We calculated the volume per atom, formation energy, effective electron mass and density of 12 crystals of space group R3 with r2SCAN, using VASP. The results are summarized in the table.

```
crystal      volume per atom (Å³)  formation energy (eV/atom)  electron mass (mₑ)  density (g/cm³)
YTiAl2O6                     10.3                     −3.3438               3.977            4.634
CsCdP3O6                     17.5                     −1.8737               0.919            3.753
Sc2SnPbO6                    13.1                     −2.6804               0.771            6.468
Hf2InCuO6                    12.4                     −2.7507               0.480            8.448
Y2AlInO6                     12.0                     −3.2102               0.449            5.754
Al3GaO6                       8.8                     −3.0489               0.401            4.665
LuAl2GaO6                     9.9                     −3.1112               0.382            6.591
ZnCdSi2O6                     9.8                     −2.3045               0.341            5.587
ScGa3O6                      10.2                     −2.5123               0.331            5.689
AlGa3S6                      17.9                     −0.7809               0.141            3.969
Hg2Ge2N3Cl3                  17.3                      0.0075               0.134            6.681
In5BN6                       13.4                     −0.1096               0.064            6.884
```

At 3.977 mₑ, the effective electron mass of YTiAl2O6 is the largest in the set. At the other end is In5BN6, with 0.064 mₑ. In most cases, a crystal whose effective electron mass is larger has a lower formation energy. One exception is CsCdP3O6. Its effective electron mass of 0.919 mₑ is larger than the 0.382 mₑ of LuAl2GaO6, but its formation energy, −1.8737 eV/atom, is higher than that of LuAl2GaO6, −3.1112 eV/atom.